## Crystals that contain lithium: calculated transverse speed of sound and Young's modulus

The following table gathers calculated values of the transverse speed of sound and Young's modulus for 12 crystals that contain lithium. All of them come from PBEsol calculations carried out in Quantum ESPRESSO 7.5.

| crystal | structure | transverse speed of sound (km/s) | Young's modulus (GPa) |
|---|---|---|---|
| K3LiI4 | Pm-3m | 1.4 | 17.87 |
| LiAgTe | half-Heusler | 1.6 | 41.92 |
| LiGaSe2 | I-42d | 2.0 | 44.50 |
| LiCo2AgO4 | C2/m | 2.1 | 82.44 |
| LiCl | zinc blende | 2.1 | 21.80 |
| LiPd | R-3m | 2.3 | 99.77 |
| K2Li2SeS | Imma | 2.6 | 43.60 |
| LiInO2 | R-3m | 2.9 | 125.77 |
| Li2CuGe | F-43m | 3.1 | 114.76 |
| LiFeN | P6_3mc | 3.4 | 125.06 |
| LiNbO3 | P4/mbm | 4.8 | 245.08 |
| NaLiAl2O4 | C2/m | 5.4 | 247.00 |

In this set, no crystal exceeds NaLiAl2O4 in Young's modulus (247.00 GPa), and none falls below K3LiI4 (17.87 GPa). Crystals with a higher Young's modulus mostly show a higher transverse speed of sound too, even if a few do not follow this pattern. A counterexample is provided by LiCo2AgO4 and K2Li2SeS. With a Young's modulus of 82.44 GPa, LiCo2AgO4 lies above K2Li2SeS at 43.60 GPa, but its transverse speed of sound, at 2.1 km/s, is lower than the 2.6 km/s found for K2Li2SeS. For the 4 crystals that contain oxygen, the Young's modulus averages 175.07 GPa. The other crystals in the table average 63.66 GPa.